The 12 crystals of two elements in the table were treated with rev-vdW-DF2 in CP2K, and their minimum direct gaps are given as calculated. Geometries come from a separate, earlier relaxation with r2SCAN. The mean atomic mass is not a calculated result but follows directly from the chemical formula.

| crystal | structure | mean atomic mass (u) | minimum direct gap (eV) |
|---|---|---|---|
| Ga3Os | P4_2/mnm | 99.85 | 0.8 |
| SrSe | rock salt | 83.30 | 2.7 |
| Ga3Ru | P4_2/mnm | 77.56 | 0.7 |
| SnC | P3m1 | 65.36 | 1.7 |
| Sn3N4 | P6_3/m | 58.88 | 0.3 |
| ZnS | zinc blende | 48.72 | 2.0 |
| ZnS | wurtzite | 48.72 | 2.0 |
| Ga4Cl7 | R-3m | 47.91 | 3.0 |
| I2O5 | P2_1/c | 47.69 | 2.6 |
| ZrO2 | P2_1/c | 41.07 | 3.7 |
| TiC | P6_3mc | 29.94 | 0.6 |
| V2O5 | P2_1/c | 25.98 | 1.6 |

The smallest minimum direct gap, 0.3 eV, belongs to Sn3N4, and the largest, 3.7 eV, to ZrO2. No consistent trend links the minimum direct gap to the mean atomic mass here. A mean minimum direct gap of 2.6 eV is found for the 3 crystals that contain oxygen, compared with 1.5 eV for all others.